Calculated formation energy and volume per atom of crystals that contain tellurium

Using UPET 0.3.1 at the PET-OMAD-S level, I obtained the formation energy and volume per atom for 14 crystals that contain tellurium, as tabulated below.

| crystal | structure | formation energy (eV/atom) | volume per atom (Å³) |
|---|---|---|---|
| ScTe | P6_3/mmc | -1.234 | 24.33 |
| Mg4TeSe2S | P3m1 | -1.145 | 26.82 |
| Sc3CuTe2S3 | P-62m | -0.998 | 31.89 |
| Mg2Cd3Te5 | R3m | -0.556 | 33.87 |
| Zn6Te4SeS | C222 | -0.487 | 25.45 |
| MgZn5Te6 | Pmm2 | -0.467 | 28.84 |
| ZnGaInTe4 | I-4 | -0.328 | 31.02 |
| In2TeS | P4/mmm | -0.313 | 25.68 |
| Ge6Sn2TeSe7 | Pm | -0.270 | 23.68 |
| Cu2HgGeTeSeS2 | Cm | -0.223 | 22.23 |
| Ge2TeSe | R-3m | -0.159 | 23.57 |
| Cu2HgSiTe4 | I-42m | -0.068 | 27.51 |
| BiSbTe3 | C2/m | -0.018 | 32.12 |
| AsTe | P6_3/mmc | 0.280 | 31.13 |

Within this table, the volume per atom and the formation energy appear to be unrelated. I find the highest formation energy for AsTe and the lowest for ScTe, at 0.280 eV/atom and -1.234 eV/atom respectively.